Listed here are substitution energy and distance to the site's neighbours for 21 point defects in crystals that contain ruthenium. They were obtained from calculations with Quantum ESPRESSO at the PBEsol level.

```json
[
  {"crystal": "TaAlRu2", "crystal structure": "P4/mmm", "defect": "Pt-doped, cell of 32 atoms", "substitution energy (eV)": 0.390, "mean distance to neighbours (Å)": 2.853},
  {"crystal": "Ti3CoCuRu", "crystal structure": "P4mm", "defect": "Sc-doped, cell of 24 atoms", "substitution energy (eV)": 0.165, "mean distance to neighbours (Å)": 2.809},
  {"crystal": "AlRu2Mo", "crystal structure": "Heusler", "defect": "Re-doped, cell of 32 atoms", "substitution energy (eV)": 0.835, "mean distance to neighbours (Å)": 2.616},
  {"crystal": "BaRuO3", "crystal structure": "P6_3/mmc", "defect": "Sb-doped, cell of 40 atoms", "substitution energy (eV)": -0.384, "mean distance to neighbours (Å)": 2.008},
  {"crystal": "TaCo2Ru", "crystal structure": "P4/mmm", "defect": "Ni-doped, cell of 32 atoms", "substitution energy (eV)": -0.256, "mean distance to neighbours (Å)": 2.577},
  {"crystal": "RuBiO3", "crystal structure": "R3c", "defect": "Pb-doped, cell of 30 atoms", "substitution energy (eV)": -0.048, "mean distance to neighbours (Å)": 2.627},
  {"crystal": "MgRuSn4", "crystal structure": "I4/mcm", "defect": "Fe-doped, cell of 24 atoms", "substitution energy (eV)": 1.032, "mean distance to neighbours (Å)": 2.795},
  {"crystal": "NbAl2Ru", "crystal structure": "I-4m2", "defect": "Ag-doped, cell of 32 atoms", "substitution energy (eV)": 1.506, "mean distance to neighbours (Å)": 2.811},
  {"crystal": "Al3Ru2", "crystal structure": "I4/mmm", "defect": "Zn-doped, cell of 25 atoms", "substitution energy (eV)": 1.188, "mean distance to neighbours (Å)": 2.763},
  {"crystal": "Ta3Ru", "crystal structure": "P4/mmm", "defect": "Au-doped, cell of 32 atoms", "substitution energy (eV)": 1.470, "mean distance to neighbours (Å)": 2.792},
  {"crystal": "Sr2TiRuO6", "crystal structure": "P4/mmm", "defect": "N-doped, cell of 40 atoms", "substitution energy (eV)": 2.076, "mean distance to neighbours (Å)": 1.785},
  {"crystal": "AlRu", "crystal structure": "CsCl type", "defect": "Ni-doped, cell of 32 atoms", "substitution energy (eV)": -0.336, "mean distance to neighbours (Å)": 2.573},
  {"crystal": "IrRu", "crystal structure": "R-3m", "defect": "Ni-doped, cell of 32 atoms", "substitution energy (eV)": 0.228, "mean distance to neighbours (Å)": 2.675},
  {"crystal": "RuB2", "crystal structure": "Pmmn", "defect": "Co-doped, cell of 24 atoms", "substitution energy (eV)": 0.782, "mean distance to neighbours (Å)": 2.115},
  {"crystal": "NbRuO4", "crystal structure": "Cmmm", "defect": "F-doped, cell of 24 atoms", "substitution energy (eV)": -0.346, "mean distance to neighbours (Å)": 2.241},
  {"crystal": "Al7CuRu8", "crystal structure": "I4/mmm", "defect": "Zn-doped, cell of 32 atoms", "substitution energy (eV)": 1.655, "mean distance to neighbours (Å)": 2.574},
  {"crystal": "Ru", "crystal structure": "hcp", "defect": "Mg-doped, cell of 36 atoms", "substitution energy (eV)": 0.945, "mean distance to neighbours (Å)": 2.709},
  {"crystal": "Ru4Si3Ge", "crystal structure": "R3", "defect": "Mn-doped, cell of 32 atoms", "substitution energy (eV)": 0.485, "mean distance to neighbours (Å)": 2.662},
  {"crystal": "TiAlRu2", "crystal structure": "Heusler", "defect": "Ag-doped, cell of 32 atoms", "substitution energy (eV)": 0.531, "mean distance to neighbours (Å)": 2.688},
  {"crystal": "InRu", "crystal structure": "CsCl type", "defect": "Ti-doped, cell of 32 atoms", "substitution energy (eV)": -1.901, "mean distance to neighbours (Å)": 2.705},
  {"crystal": "TiRuGe", "crystal structure": "P4/nmm", "defect": "Zn-doped, cell of 24 atoms", "substitution energy (eV)": 1.499, "mean distance to neighbours (Å)": 2.691}
]
```

Of the crystals listed, N-doped Sr2TiRuO6 has the highest substitution energy, at 2.076 eV, and Ti-doped InRu the lowest, at −1.901 eV. Sorting the crystals by substitution energy gives no systematic ordering of the distance to the site's neighbours. All defects are treated as neutral, with energies for atoms exchanged with the pure elements.